**Computed lattice parameter a and density of states near the Fermi level of selected crystals of space group R3m that contain sulfur**

Listed here are 9 crystals of space group R3m that contain sulfur together with their lattice parameter a and density of states near the Fermi level. The values come from PBE+D3(BJ) calculations run in VASP 6.6.1.

```
crystal    a (Å)  DOS within 0.2 eV of the Fermi level (states/eV per atom)
ReMoS4    3.1498                                                       0.64
TaWS4     3.2301                                                       0.38
ZnSiS3    3.4422                                                       0.24
ZnSiPbS4  3.5468                                                       0.26
CdGeS3    3.6040                                                       0.42
MnGa2S4   3.6510                                                       0.27
ZnGePbS4  3.6608                                                       0.36
ZnSnPbS4  3.8081                                                       0.28
SnTeS     3.8979                                                       0.62
```

Of all entries, ZnSiS3 shows the lowest density of states near the Fermi level, 0.24 states/eV per atom, while ReMoS4 shows the highest, 0.64 states/eV per atom. In this table, the density of states near the Fermi level and the lattice parameter a show no clear relation to each other. Taking only the 4 crystals that contain zinc, the density of states near the Fermi level averages 0.29 states/eV per atom. The remaining crystals average 0.47 states/eV per atom.